The table below gives the electron affinity, surface energy and ionisation energy of 11 films with (11-20) faces, all calculated with LDA in Quantum ESPRESSO.

```
crystal            crystal structure   film  electron affinity (eV)  surface energy (J/m²)  ionisation energy (eV)
MgZn2O3(11-20)                  P3m1  9.6 Å                   4.248                  1.343                   5.919
Hg2AsI(11-20)                    R3m  4.5 Å                   3.876                  0.155                   5.818
GaP(11-20)                  wurtzite  7.6 Å                   4.096                  0.888                   5.706
InAlN2(11-20)                   P3m1  6.6 Å                   4.538                  1.694                   5.698
Zn2AsBr(11-20)                   R3m  8.1 Å                   4.329                  0.316                   5.468
In2SbP(11-20)                   P3m1  4.3 Å                   3.921                  0.450                   5.407
AlIn4As2P3(11-20)                R3m  8.2 Å                   4.215                  0.708                   5.360
Al2SbAs(11-20)                   R3m  6.2 Å                   5.219                  0.784                   5.254
In3As2N(11-20)                  P3m1  6.0 Å                   4.765                  0.555                   5.084
In2SbAs(11-20)                   R3m  6.6 Å                   4.798                  0.570                   4.910
Si2GeC(11-20)                   P3m1  8.6 Å                   4.719                  0.441                   4.758
```

There is a tendency for the electron affinity to be smaller in crystals whose ionisation energy is higher. MgZn2O3(11-20) and In2SbP(11-20) go against this. The ionisation energy of MgZn2O3(11-20) is higher (5.919 eV against 5.407 eV), but its electron affinity is larger (4.248 eV against 3.921 eV). A further exception is InAlN2(11-20) compared with AlIn4As2P3(11-20). InAlN2(11-20) has the higher ionisation energy (5.698 eV versus 5.360 eV), while its electron affinity of 4.538 eV is larger than that of AlIn4As2P3(11-20), which is 4.215 eV. Of the crystals, 3 contain phosphorus. Their mean electron affinity is 4.077 eV, that of the others 4.561 eV.